**Maximum gap near the Fermi level, maximum shift of a host atom and outward shift of the neighbours in point defects in crystals that contain antimony, calculated values**

The table holds 16 point defects in crystals that contain antimony. It lists their maximum gap near the Fermi level, maximum shift of a host atom and outward shift of the neighbours. VASP was used to compute these with r2SCAN.

| crystal | crystal structure | defect | max. gap near the Fermi level (eV) | max. shift of a host atom (Å) | mean outward shift of neighbours (Å) |
|---|---|---|---|---|---|
| BiSb3Te2Se4 | – | Sb vacancy (site 1 of 3), sheet, cell of 19 atoms | 0.733 | 0.491 | 0.1 |
| Ga6SbAs5 | P31m | As vacancy (site 1 of 2), cell of 35 atoms | 0.252 | 0.440 | -0.2 |
| BiSbTe3 | – | Te vacancy (next to 2 Bi and 1 Sb), sheet, cell of 19 atoms | 0.669 | 0.365 | -0.1 |
| InSb | zinc blende | Sb vacancy, cell of 31 atoms | 0.287 | 0.350 | -0.4 |
| Na2SrCdSb2 | Pmc2_1 | Cd-on-Sr antisite, cell of 24 atoms | 0.589 | 0.281 | 0.0 |
| Al2InSb3 | I-4m2 | Sb-on-Al antisite, cell of 30 atoms | 0.508 | 0.278 | 0.3 |
| IrSb3 | Im-3 | Ir-on-Sb antisite, cell of 32 atoms | 0.220 | 0.274 | -0.1 |
| Al2GaSb3 | P3m1 | Al vacancy (site 2 of 2), cell of 23 atoms | 0.512 | 0.233 | -0.2 |
| CoSbS | P2_13 | Sb-on-S antisite, cell of 24 atoms | 0.437 | 0.135 | 0.1 |
| Al3In2Sb3As2 | Cm | Al-on-In antisite (next to 1 As and 3 Sb), cell of 30 atoms | 0.954 | 0.134 | -0.1 |
| BiSbO4 | C2/c | Bi-on-Sb antisite, cell of 36 atoms | 2.537 | 0.134 | 0.1 |
| AlGaIn2Sb4 | P-4m2 | Ga-on-In antisite, cell of 32 atoms | 0.375 | 0.131 | -0.1 |
| AlIn2Sb3 | I-4m2 | Al-on-In antisite, cell of 30 atoms | 0.668 | 0.129 | -0.1 |
| Ba2BiSbCl2O4 | Amm2 | Bi-on-Ba antisite (site 2 of 2), cell of 30 atoms | 2.342 | 0.111 | 0.0 |
| Al2GaSbAs2 | P3m1 | Ga-on-Al antisite (next to 1 As and 3 Sb), cell of 24 atoms | 0.325 | 0.022 | 0.0 |
| AlGa2InSb4 | R3m | Al-on-Ga antisite (site 1 of 2), cell of 32 atoms | 0.348 | 0.010 | 0.0 |

- The largest maximum shift of a host atom belongs to the Sb vacancy in BiSb3Te2Se4, with 0.491 Å. The smallest belongs to the Al-on-Ga antisite in AlGa2InSb4, with 0.010 Å.
- No clear link between the maximum shift of a host atom and the outward shift of the neighbours appears in this table.
- The maximum shift of a host atom hardly differs between the Sb-on-Al antisite in Al2InSb3 and the Ir-on-Sb antisite in IrSb3. It is 0.278 Å and 0.274 Å. The outward shift of the neighbours is clearly different, at 0.3 Å and -0.1 Å.